### Calculated density of states near the Fermi level and outward shift of the neighbours of point defects in crystals that contain carbon

The table lists the density of states near the Fermi level and outward shift of the neighbours of 9 point defects in crystals that contain carbon, all calculated with PBE in GPAW 26.7.0.

| crystal | crystal structure | defect | DOS within 0.4 eV of the Fermi level (states/eV per atom) | mean outward shift of neighbours (Å) |
|---|---|---|---|---|
| Ta3NbC4 | P4/mmm | Ta vacancy (site 2 of 2), cell of 31 atoms | 0.31 | 0.0 |
| Ge2SnPb2C | P3m1 | Sn vacancy, cell of 23 atoms | 0.38 | −2.6 |
| Si4Ge3C | P-43m | C-on-Si antisite, cell of 32 atoms | 0.13 | −0.4 |
| Hf3TiC4 | R-3m | Hf vacancy (site 1 of 2), cell of 31 atoms | 0.30 | 0.1 |
| Ge5C | C2/m | Ge vacancy (site 2 of 5), cell of 23 atoms | 0.23 | 0.2 |
| Si4GeSnC4 | P3m1 | C-on-Si antisite (site 2 of 4), cell of 30 atoms | 0.16 | −0.3 |
| TaNb2C3 | I4/mmm | C-on-Nb antisite, cell of 30 atoms | 0.31 | 0.0 |
| Zr3CN2 | I4/mmm | Zr vacancy (next to 4 C and 2 N), cell of 29 atoms | 0.27 | 0.1 |
| Ge3C | P3m1 | Ge vacancy (site 2 of 6), cell of 31 atoms | 0.19 | −0.5 |

We find no clear connection between the outward shift of the neighbours and the density of states near the Fermi level among these crystals. The 5 crystals that contain germanium have a mean density of states near the Fermi level of 0.22 states/eV per atom, the others one of 0.30 states/eV per atom.